Distance to the site's neighbours, change in volume per atom and maximum gap near the Fermi level of scandium-doped crystals that contain oxygen

Here 9 scandium-doped crystals that contain oxygen are set side by side by their distance to the site's neighbours, change in volume per atom and maximum gap near the Fermi level. Every value was computed with r2SCAN using VASP 6.6.1.

```
crystal     crystal structure                      defect  mean distance to neighbours (Å)  change in volume (%)  max. gap near the Fermi level (eV)
ZnO                  wurtzite  Sc-doped, cell of 36 atoms                           1.9997                   1.9                                 1.4
CaH2CClO3                C2/m  Sc-doped, cell of 32 atoms                           2.3015                  −3.5                                 3.2
InGaZnO4                  R3m  Sc-doped, cell of 28 atoms                           2.1500                  −0.7                                 2.0
Ba2SrTi3O9               Amm2  Sc-doped, cell of 30 atoms                           2.0988                   1.7                                 2.5
Zr3GeO8                 I-42m  Sc-doped, cell of 24 atoms                           2.0669                   0.0                                 4.5
La2O3                    Ia-3  Sc-doped, cell of 40 atoms                           2.2122                  −2.4                                 3.7
LuAl2BiO6                  R3  Sc-doped, cell of 40 atoms                           2.2020                  −1.4                                 3.9
TiGeO4                P-42_1m  Sc-doped, cell of 24 atoms                           2.0659                   2.3                                 2.2
ZrO2                 P4_2/nmc  Sc-doped, cell of 24 atoms                           2.0968                  −0.1                                 4.4
```

Broadly speaking, a larger distance to the site's neighbours goes hand in hand with a smaller change in volume per atom in this table. The comparison between Sc-doped Ba2SrTi3O9 and Sc-doped Zr3GeO8 breaks the pattern. The distance to the site's neighbours is 2.0988 Å for Sc-doped Ba2SrTi3O9 and 2.0669 Å for Sc-doped Zr3GeO8, but the change in volume per atom of Sc-doped Ba2SrTi3O9, 1.7 %, is larger than the 0.0 % found for Sc-doped Zr3GeO8. At one end of the range stands Sc-doped CaH2CClO3, whose distance to the site's neighbours of 2.3015 Å is the largest here. At the other end is Sc-doped ZnO, with 1.9997 Å.